## Substitution energy and distance to the site's neighbours across point defects in crystals that contain molybdenum, as calculated

The table below lists the substitution energy and distance to the site's neighbours of 10 point defects in crystals that contain molybdenum, all calculated with r2SCAN in the unnamed code.

```
crystal  crystal structure                             defect  substitution energy (eV)  mean distance to neighbours (Å)
NbMoN2                Pmm2          W-doped, cell of 32 atoms                       2.3                           2.1733
WMoSe4                   –  Sb-doped, sheet, cell of 36 atoms                       2.2                           2.7649
MoN                 P6_3mc         Zn-doped, cell of 48 atoms                       1.5                           2.1709
W3MoSi8               Cmmm         As-doped, cell of 36 atoms                       1.3                           2.6466
Al8Mo3                C2/m         Ge-doped, cell of 33 atoms                       0.9                           2.7717
Mo6C5                 C2/m          P-doped, cell of 33 atoms                       0.8                           2.3873
ZnMoO4                   –  Cd-doped, sheet, cell of 36 atoms                       0.7                           2.1590
WMo                   C2/m          V-doped, cell of 24 atoms                      -0.5                           2.7182
Al2WMo5              P-4m2         Ti-doped, cell of 32 atoms                      -0.7                           2.8779
WMo7N8                Pmm2         Ta-doped, cell of 32 atoms                      -1.3                           2.2237
```

Of all the crystals listed, Ti-doped Al2WMo5 has the largest distance to the site's neighbours (2.8779 Å) and Cd-doped ZnMoO4 the smallest distance to the site's neighbours (2.1590 Å). Set against each other, the substitution energies and distances to the site's neighbours of these crystals scatter without a clear pattern. A mean distance to the site's neighbours of 2.1893 Å for the 3 crystals that contain nitrogen stands against 2.6179 Å for all the others.